The following table contains elastic constant C12 and c-axis product of resistivity and mean free path for 14 crystals that contain barium. The values were calculated with the unnamed code at the PBEsol level.

| crystal | C12 (GPa) | c-axis product of resistivity and mean free path (×10⁻¹⁶ Ω m²) |
|---|---|---|
| BaZn3Ga (I4mm) | 12.3 | 15.81 |
| BaGa3Cu (I4mm) | 24.2 | 19.72 |
| BaMg4 (I4/mmm) | 26.6 | 15.29 |
| BaMgAl3 (I-4m2) | 27.4 | 30.04 |
| BaAlGe (P-6m2) | 30.3 | 37.88 |
| BaAlGa (P-6m2) | 32.6 | 41.54 |
| BaMgGa3 (I-4m2) | 33.9 | 24.48 |
| BaAlSi (P-6m2) | 35.1 | 40.46 |
| BaGa3Pt (I4mm) | 36.1 | 23.27 |
| BaIn2AuGe (I4mm) | 44.5 | 40.63 |
| BaAl2AuGe (I4mm) | 51.9 | 50.81 |
| BaCuSn3 (I4mm) | 52.4 | 74.10 |
| BaNiCu2 (R3m) | 56.4 | 31.82 |
| BaAuSi2Ge (I4mm) | 71.0 | 69.22 |

Crystals with a higher elastic constant C12 tend to have a larger c-axis product of resistivity and mean free path as well. This tendency is not followed by BaGa3Pt and BaAlGe. Although BaGa3Pt has the higher elastic constant C12 (36.1 GPa against 30.3 GPa), its c-axis product of resistivity and mean free path is smaller (23.27 ×10⁻¹⁶ Ω m² against 37.88 ×10⁻¹⁶ Ω m²).

Among the crystals listed, BaCuSn3 has the largest c-axis product of resistivity and mean free path, at 74.10 ×10⁻¹⁶ Ω m², and BaMg4 the smallest, at 15.29 ×10⁻¹⁶ Ω m². Averaged over the 3 crystals that contain gold, the c-axis product of resistivity and mean free path is 53.55 ×10⁻¹⁶ Ω m². For the other crystals the average is 32.22 ×10⁻¹⁶ Ω m².